Here are 15 point defects in crystals that contain zinc. For each I give the distance to the site's neighbours, maximum gap near the Fermi level and change in volume per atom as I calculated them at the PBEsol level with Quantum ESPRESSO 7.5.

```json
[
  {"crystal": "Na2MgZnAs2", "crystal structure": "P-4m2", "defect": "Al-doped, −2% biaxial strain in the (001) plane, cell of 24 atoms", "mean distance to neighbours (Å)": 2.774, "max. gap near the Fermi level (eV)": 0.5, "change in volume (%)": 0.960},
  {"crystal": "MgZnSe2", "crystal structure": "P3m1", "defect": "5.56% Sb", "mean distance to neighbours (Å)": 2.694, "max. gap near the Fermi level (eV)": 0.7, "change in volume (%)": 1.326},
  {"crystal": "Zn5CdS6", "crystal structure": "P3m1", "defect": "Br-doped, cell of 36 atoms", "mean distance to neighbours (Å)": 2.690, "max. gap near the Fermi level (eV)": 1.3, "change in volume (%)": 2.764},
  {"crystal": "ZnIn2Se4", "crystal structure": "I-4", "defect": "Hg-doped, cell of 35 atoms", "mean distance to neighbours (Å)": 2.644, "max. gap near the Fermi level (eV)": 0.8, "change in volume (%)": -0.716},
  {"crystal": "La2TiZnO6", "crystal structure": "R-3", "defect": "Ba-doped, cell of 30 atoms", "mean distance to neighbours (Å)": 2.638, "max. gap near the Fermi level (eV)": 3.1, "change in volume (%)": 0.698},
  {"crystal": "ZnCd3Se4", "crystal structure": "P-43m", "defect": "S-doped, cell of 32 atoms", "mean distance to neighbours (Å)": 2.492, "max. gap near the Fermi level (eV)": 0.6, "change in volume (%)": -0.852},
  {"crystal": "ZnCl2", "crystal structure": "I-42d", "defect": "Ag-doped, cell of 30 atoms", "mean distance to neighbours (Å)": 2.411, "max. gap near the Fermi level (eV)": 2.9, "change in volume (%)": 6.048},
  {"crystal": "ZnS", "crystal structure": "R3m", "defect": "20% Ga", "mean distance to neighbours (Å)": 2.356, "max. gap near the Fermi level (eV)": 1.1, "change in volume (%)": 3.836},
  {"crystal": "MgZnCdO3", "crystal structure": "Cm", "defect": "25% La", "mean distance to neighbours (Å)": 2.282, "max. gap near the Fermi level (eV)": 0.8, "change in volume (%)": 5.408},
  {"crystal": "TiZn2O4", "crystal structure": "P4_322", "defect": "Sb-doped, cell of 28 atoms", "mean distance to neighbours (Å)": 2.227, "max. gap near the Fermi level (eV)": 2.3, "change in volume (%)": 3.944},
  {"crystal": "InGaZnO4", "crystal structure": "R3m", "defect": "25% N", "mean distance to neighbours (Å)": 2.158, "max. gap near the Fermi level (eV)": 0.4, "change in volume (%)": 1.483},
  {"crystal": "ZnIn4CdO8", "crystal structure": "F-43m", "defect": "12.5% N", "mean distance to neighbours (Å)": 2.152, "max. gap near the Fermi level (eV)": 0.4, "change in volume (%)": 0.725},
  {"crystal": "LiNbZnO4", "crystal structure": "P4_322", "defect": "W-doped, cell of 28 atoms", "mean distance to neighbours (Å)": 1.961, "max. gap near the Fermi level (eV)": 2.7, "change in volume (%)": 0.072},
  {"crystal": "Zn6Se5S", "crystal structure": "Cm", "defect": "N-doped, cell of 24 atoms", "mean distance to neighbours (Å)": 1.951, "max. gap near the Fermi level (eV)": 1.3, "change in volume (%)": -5.563},
  {"crystal": "ZnO", "crystal structure": "zinc blende", "defect": "6.25% N", "mean distance to neighbours (Å)": 1.918, "max. gap near the Fermi level (eV)": 0.5, "change in volume (%)": -0.181}
]
```

The change in volume per atom ranges from -5.563 % for N-doped Zn6Se5S up to 6.048 % for Ag-doped ZnCl2. As far as I can tell, knowing the distance to the site's neighbours of a crystal in this set tells you little about its change in volume per atom. W-doped LiNbZnO4 and N-doped Zn6Se5S have nearly the same distance to the site's neighbours (1.961 Å and 1.951 Å), but their changes in volume per atom differ clearly: 0.072 % and -5.563 %.